## Crystals that contain phosphorus: calculated band gaps

We calculate the band gaps of 14 crystals that contain phosphorus with HSE06, using VASP, and collect the results in the table below. All calculations use geometries relaxed beforehand with r2SCAN. The mean atomic mass is not a result of the calculations. It follows directly from the formula.

| crystal | structure | band gap (eV) | mean atomic mass (u) |
|---|---|---|---|
| B6AsP5 | Cm | 1.872 | 24.55 |
| Al2PN | R3m | 0.295 | 24.74 |
| P2SeO2 | I4/mmm | 0.000 | 34.58 |
| RbKSn8P6O24 | R3 | 4.803 | 41.10 |
| InBPN | P3m1 | 0.698 | 42.65 |
| Al8As5P3 | P2 | 2.080 | 42.71 |
| AlGa3P4 | R3m | 2.272 | 45.01 |
| Rb2Mg2SbP | P4mm | 1.713 | 62.05 |
| InP | NiAs type | 0.000 | 72.90 |
| BaCu2AsP | P4mm | 0.000 | 74.06 |
| In4CdP4Se | R3m | 1.239 | 77.46 |
| Cs4Ca4SbAs2P | I4mm | 2.229 | 82.88 |
| AlIn3Sb2P2 | Cmm2 | 0.760 | 84.61 |
| In5As3P2 | C2 | 0.766 | 86.08 |

If you sort by band gap, the mean atomic masses come out with no clear pattern.